Here are 10 point defects in crystals that contain selenium with their outward shift of the neighbours, defect formation energy and maximum shift of a host atom. None of these numbers were measured. They come from LDA calculations run in CP2K 2026.2.

```json
[
  {"crystal": "Sn4SeS7", "crystal structure": "Cm", "defect": "Se-on-Sn antisite (site 3 of 4), cell of 24 atoms", "mean outward shift of neighbours (Å)": -0.02, "defect formation energy (eV)": 1.82, "max. shift of a host atom (Å)": 0.02},
  {"crystal": "TiMoTe2Se2", "crystal structure": "P-6m2", "defect": "Ti vacancy, cell of 23 atoms", "mean outward shift of neighbours (Å)": 0.02, "defect formation energy (eV)": 2.25, "max. shift of a host atom (Å)": 0.04},
  {"crystal": "In4TeSe2S", "crystal structure": "P3m1", "defect": "S-on-Te antisite, cell of 32 atoms", "mean outward shift of neighbours (Å)": -0.07, "defect formation energy (eV)": -0.82, "max. shift of a host atom (Å)": 0.07},
  {"crystal": "Sb2Te2Se", "crystal structure": "R-3m", "defect": "Se vacancy, cell of 34 atoms", "mean outward shift of neighbours (Å)": -0.08, "defect formation energy (eV)": 1.99, "max. shift of a host atom (Å)": 0.08},
  {"crystal": "Sc2ZrAs2Se2", "crystal structure": "Pmmm", "defect": "Sc-on-Se antisite (next to 2 Sc and 2 Zr), cell of 28 atoms", "mean outward shift of neighbours (Å)": 0.11, "defect formation energy (eV)": -1.04, "max. shift of a host atom (Å)": 0.16},
  {"crystal": "Bi4Se3", "crystal structure": "R-3m", "defect": "Bi vacancy (next to 3 Bi and 3 Se), cell of 27 atoms", "mean outward shift of neighbours (Å)": -0.10, "defect formation energy (eV)": 1.16, "max. shift of a host atom (Å)": 0.21},
  {"crystal": "SnSe2", "crystal structure": "CdI2 type", "defect": "Se vacancy, cell of 26 atoms", "mean outward shift of neighbours (Å)": 0.23, "defect formation energy (eV)": 0.59, "max. shift of a host atom (Å)": 0.24},
  {"crystal": "TiSeS", "crystal structure": "P3m1", "defect": "Se vacancy, cell of 26 atoms", "mean outward shift of neighbours (Å)": 0.25, "defect formation energy (eV)": 2.10, "max. shift of a host atom (Å)": 0.25},
  {"crystal": "BiSbTe2Se", "crystal structure": "Cm", "defect": "Bi vacancy (next to 1 Se and 5 Te), cell of 29 atoms", "mean outward shift of neighbours (Å)": -0.03, "defect formation energy (eV)": 1.75, "max. shift of a host atom (Å)": 0.43},
  {"crystal": "Cd4Te3Se", "crystal structure": "R3m", "defect": "Cd vacancy (site 2 of 2), −3% biaxial strain in the (111) plane, cell of 31 atoms", "mean outward shift of neighbours (Å)": -0.39, "defect formation energy (eV)": 1.70, "max. shift of a host atom (Å)": 0.47}
]
```

At the top for maximum shift of a host atom stands the Cd vacancy in Cd4Te3Se, with 0.47 Å. At the bottom stands the Se-on-Sn antisite in Sn4SeS7, with 0.02 Å. The maximum shift of a host atom and the defect formation energy vary here without a clear connection.

Two points about the defects. They are neutral, and their energies are for atoms exchanged with the pure elements.